Mean nearest-neighbour distance, formation energy and density of states near the Fermi level, calculated for crystals of four elements

The table lists the mean nearest-neighbour distance, formation energy and density of states near the Fermi level of 8 crystals of four elements, calculated with PBE in Quantum ESPRESSO 7.5.

```json
[
  {"crystal": "TiCoRuMo", "structure": "Pmmm", "mean nearest-neighbour distance (Å)": 2.65, "formation energy (eV/atom)": -0.1007, "DOS within 0.2 eV of the Fermi level (states/eV per atom)": 1.3},
  {"crystal": "Zr4AlGeC2", "structure": "P-6m2", "mean nearest-neighbour distance (Å)": 2.47, "formation energy (eV/atom)": -0.7932, "DOS within 0.2 eV of the Fermi level (states/eV per atom)": 0.4},
  {"crystal": "KCuPbN2", "structure": "P-4m2", "mean nearest-neighbour distance (Å)": 2.40, "formation energy (eV/atom)": 0.7513, "DOS within 0.2 eV of the Fermi level (states/eV per atom)": 0.8},
  {"crystal": "CoIrRuSi6", "structure": "P3m1", "mean nearest-neighbour distance (Å)": 2.37, "formation energy (eV/atom)": -0.3854, "DOS within 0.2 eV of the Fermi level (states/eV per atom)": 0.4},
  {"crystal": "ZrTiCS", "structure": "R3m", "mean nearest-neighbour distance (Å)": 2.32, "formation energy (eV/atom)": -1.2469, "DOS within 0.2 eV of the Fermi level (states/eV per atom)": 0.4},
  {"crystal": "ZrWMoC2", "structure": "R3m", "mean nearest-neighbour distance (Å)": 2.16, "formation energy (eV/atom)": -0.1964, "DOS within 0.2 eV of the Fermi level (states/eV per atom)": 0.7},
  {"crystal": "ZrNb2V2N5", "structure": "Imm2", "mean nearest-neighbour distance (Å)": 2.11, "formation energy (eV/atom)": -1.1088, "DOS within 0.2 eV of the Fermi level (states/eV per atom)": 0.6},
  {"crystal": "MnFeSb2O6", "structure": "Cm", "mean nearest-neighbour distance (Å)": 1.96, "formation energy (eV/atom)": -1.2730, "DOS within 0.2 eV of the Fermi level (states/eV per atom)": 0.3}
]
```

On the whole, the formation energy rises with the mean nearest-neighbour distance. Compare Zr4AlGeC2 with ZrWMoC2: the mean nearest-neighbour distance is 2.47 Å against 2.16 Å, so larger for Zr4AlGeC2, while the formation energy of Zr4AlGeC2 is lower, -0.7932 eV/atom against -0.1964 eV/atom. Values of mean nearest-neighbour distance range from 1.96 Å for MnFeSb2O6 to 2.65 Å for TiCoRuMo.